The Debye temperature and density in this table belong to 9 crystals of four elements and result from calculations with SevenNet-l3i5 in SevenNet 0.13.0.

```
crystal     structure  elastic Debye temperature (K)  density (g/cm³)
NaLi2Rh3O6       C2/m                            408            5.874
VAlSi2S2         P4mm                            429            3.750
ZrHfNb2O8        C222                            302            5.715
Ni4CuAuSn2       Amm2                            233           10.687
Ba2PbBiS6        C2/m                            140            5.239
ScTaPb2O6        Amm2                            302            8.597
LiIn3P2Te2      P-4m2                            212            4.627
Nb2VCN2          I4mm                            606            7.269
Sr2FeBiO6      P4/mmm                            457            6.333
```

The Debye temperature goes up and down with no clear dependence on the density.

Calculations like these leave open whether every crystal in the list can be made, and some of them exist only on paper.